# The minimum optical phonon frequency and density of crystals that contain calcium

The table lists 17 crystals that contain calcium. For each one it gives the minimum optical phonon frequency and density. All values were calculated with MACE-MPA-0 in MACE 0.3.16.

```
crystal             min. optical phonon at Γ (cm⁻¹)  density (g/cm³)
Ca2PbP2 (P-4m2)                                  78            4.308
BaCaHf2O6 (P4mm)                                 68            7.205
CaGa2Si2O8 (P-3c1)                               59            3.358
CaCu2SnSe4 (I-4)                                 49            4.705
CaCuSe2 (P4/mmm)                                 27            4.636
CaTiCd4Sb4 (P2/m)                                14            6.273
CaGa6 (Pm-3m)                                   -39            3.547
CaSe4S (Cmcm)                                   -46            3.485
BaCaHf2O6 (Imm2)                                -58            7.471
CaCdSn6S8 (P-42m)                               -63            3.577
BaCaSn2O6 (Pm)                                  -75            5.975
SrCaTi2O6 (I-42m)                              -114            4.464
Ca2ZnO3 (Immm)                                 -121            4.199
Ca2TiTaO6 (I4/m)                               -127            5.525
SrCaTiSnO6 (Pmmm)                              -192            5.066
BaCaYBiO6 (F-43m)                              -199            5.901
Ca2Ga2HgO6 (R-3m)                              -201            4.607
```

At the top for density stands BaCaHf2O6 (Imm2), with 7.471 g/cm³. At the bottom stands CaGa2Si2O8, with 3.358 g/cm³. The density and the minimum optical phonon frequency vary here without a clear connection. By density, CaCuSe2 and Ca2Ga2HgO6 are almost twins, at 4.636 g/cm³ and 4.607 g/cm³. By minimum optical phonon frequency they are not. It is 27 cm⁻¹ for CaCuSe2 and -201 cm⁻¹ for Ca2Ga2HgO6. On average, the density is 6.638 g/cm³ for the 4 crystals that contain barium, and 4.442 g/cm³ for the others. Not every frequency in the table is a real one. The negative entries are imaginary frequencies. They signal that the structure is not stable in this arrangement.